Minimum direct gaps across crystals that contain sodium

The numbers in this table are calculated, not measured: minimum direct gaps for 15 crystals that contain sodium, from G0W0@PBEsol runs in VASP. Structures come from an earlier relaxation with PBE. For the mean atomic mass, the formula is all we need, so it isn't a result of the calculations.

| crystal | mean atomic mass (u) | minimum direct gap (eV) |
|---|---|---|
| NaO (P-62m) | 19.5 | 5.4 |
| NaMgAs (P6_3/mmc) | 40.7 | 1.1 |
| NaLaZr2O6 (Cm) | 44.0 | 5.6 |
| NaBF4 (Cmcm) | 18.3 | 12.9 |
| Na3LiBr4 (P-43m) | 49.4 | 6.9 |
| NaCoO2 (R-3m) | 28.5 | 1.6 |
| Na3Li3P2 (P3m1) | 19.0 | 1.7 |
| NaZr2BiO6 (Amm2) | 51.0 | 5.0 |
| Na3Li3As2 (P3m1) | 30.0 | 1.2 |
| Na3LiI4 (P-43m) | 72.9 | 6.1 |
| NaBeAs (half-Heusler) | 35.6 | 2.6 |
| NaCl (CsCl type) | 29.2 | 7.1 |
| Na2YAuCl6 (Fm-3m) | 54.5 | 4.1 |
| NaNbS2 (P6_3/mmc) | 45.0 | 1.8 |
| NaI (CsCl type) | 74.9 | 4.6 |

We see no clear connection between minimum direct gap and mean atomic mass for these crystals.